The table below lists the density, volume per atom and formation energy of 11 crystals that contain silicon, all calculated with PET-OMat-S in UPET.

```
crystal            density (g/cm³)  volume per atom (Å³)  formation energy (eV/atom)
Co4Si3Ge (R3)                7.242                11.253                      −0.491
MnRu2Si (Heusler)            9.195                12.874                      −0.462
Si5C3 (Pmm2)                 2.793                13.112                       0.477
NiPdPt4Si3 (Pm)             13.379                14.200                      −0.644
PdPt5Si5Ge (Pm)             11.821                15.158                      −0.540
Pt3IrSi4 (Cm)               12.262                15.062                      −0.705
NiSi (Pnma)                  5.944                12.120                      −0.478
NiRuSi3 (I4mm)               6.372                12.718                      −0.229
PdPtSi (P-62m)              12.364                14.756                      −0.717
ZrWSi (P-62m)                9.923                16.909                      −0.556
CdAg2SiTe4 (Ama2)            5.474                32.861                      −0.102
```

There is a general tendency for the density to be lower in crystals whose formation energy is higher. This is not without exceptions. MnRu2Si, whose formation energy of −0.462 eV/atom is higher than that of Co4Si3Ge (−0.491 eV/atom), has a density of 9.195 g/cm³, which is higher than the 7.242 g/cm³ of Co4Si3Ge. Among the 4 crystals that contain platinum, the density averages 12.457 g/cm³, whereas the others give a mean of 6.706 g/cm³.